This table gives the density of states near the Fermi level and defect formation energy of 10 point defects in crystals that contain hafnium. The values are results of calculations with PBEsol in Quantum ESPRESSO 7.5.

| crystal | crystal structure | defect | DOS within 0.4 eV of the Fermi level (states/eV per atom) | defect formation energy (eV) |
|---|---|---|---|---|
| HfTiSi4 | F222 | Ti-on-Hf antisite, cell of 36 atoms | 0.35 | -0.25 |
| HfTi2CN2 | Imm2 | Ti-on-Hf antisite, cell of 30 atoms | 0.34 | 0.03 |
| Zr3Hf3Al2N2 | Amm2 | Al-on-Hf antisite (14-fold site), cell of 30 atoms | 0.55 | 1.58 |
| Hf2CO | R-3m | Hf vacancy, cell of 27 atoms | 0.25 | 2.50 |
| HfTi2N3 | I4/mmm | Ti vacancy, cell of 29 atoms | 0.29 | 2.98 |
| HfTi4N5 | C2/m | N vacancy (next to 2 Hf and 4 Ti), cell of 29 atoms | 0.41 | 3.17 |
| Hf2TiSi6 | C222 | Si-on-Ti antisite, cell of 36 atoms | 0.36 | 3.44 |
| ZrHfTiN3 | P3m1 | Ti vacancy, cell of 23 atoms | 0.30 | 3.61 |
| Hf5CN4 | Immm | N vacancy (site 2 of 2), cell of 29 atoms | 0.28 | 3.69 |
| Hf2Ge | I4/mcm | Hf vacancy, cell of 23 atoms | 0.65 | 4.22 |

In this table, the defect formation energy and the density of states near the Fermi level show no clear relation. Of all entries, the Hf vacancy in Hf2Ge has the highest defect formation energy (4.22 eV). At the other end stands the Ti-on-Hf antisite in HfTiSi4, with -0.25 eV. The defects are neutral. Their energies refer to atoms exchanged with the pure elements.